Listed here are 16 point defects in crystals that contain carbon together with their maximum shift of a host atom and defect formation energy, each obtained from a PET-MAD-S 1.6 calculation in UPET.

| crystal | crystal structure | defect | max. shift of a host atom (Å) | defect formation energy (eV) |
|---|---|---|---|---|
| Na4CaCS | P-6m2 | C-on-S antisite, cell of 28 atoms | 0.12 | 8.4 |
| Hf2CS | R-3m | S vacancy, cell of 27 atoms | 0.05 | 4.1 |
| Ta3CN2 | P-6m2 | N vacancy, cell of 23 atoms | 0.03 | 4.1 |
| TaNbCN | R3m | C interstitial, cell of 29 atoms | 0.81 | 3.9 |
| HfTa2Mo2C5 | C2/m | Ta vacancy, cell of 29 atoms | 0.34 | 3.9 |
| Hf2TiCN2 | P3m1 | Hf vacancy (next to 6 N), cell of 23 atoms | 0.12 | 3.2 |
| Ge7C | P3m1 | C-on-Ge antisite (site 3 of 7), cell of 32 atoms | 0.40 | 2.3 |
| Ti2AlC | P6_3/mmc | Al-on-Ti antisite, cell of 32 atoms | 0.03 | 1.7 |
| Si5GeC4 | I-4 | H interstitial, cell of 41 atoms | 0.62 | 1.7 |
| HfTi2CN2 | I4/mmm | H interstitial, cell of 31 atoms | 0.16 | 1.6 |
| Si3C | Fmm2 | C vacancy, cell of 31 atoms | 1.33 | 1.0 |
| Nb2CN | P-3m1 | C vacancy, +2% biaxial strain in the (0001) plane, cell of 35 atoms | 0.06 | 0.9 |
| Ti4Al2WC3 | R3m | Al-on-W antisite, cell of 40 atoms | 0.06 | 0.7 |
| BAsC2 | Pmm2 | B vacancy, +1% biaxial strain in the (100) plane, cell of 31 atoms | 0.26 | 0.4 |
| TaNbC2 | P4/mmm | Ta-on-Nb antisite, cell of 32 atoms | 0.02 | -0.1 |
| NbC | rock salt | C vacancy, cell of 31 atoms | 0.11 | -1.0 |

Across these crystals, knowing the maximum shift of a host atom says little about the defect formation energy. The highest defect formation energy in the set belongs to the C-on-S antisite in Na4CaCS (8.4 eV), and the lowest belongs to the C vacancy in NbC (-1.0 eV). These are neutral defects, and each energy refers to exchanging atoms with the pure elements.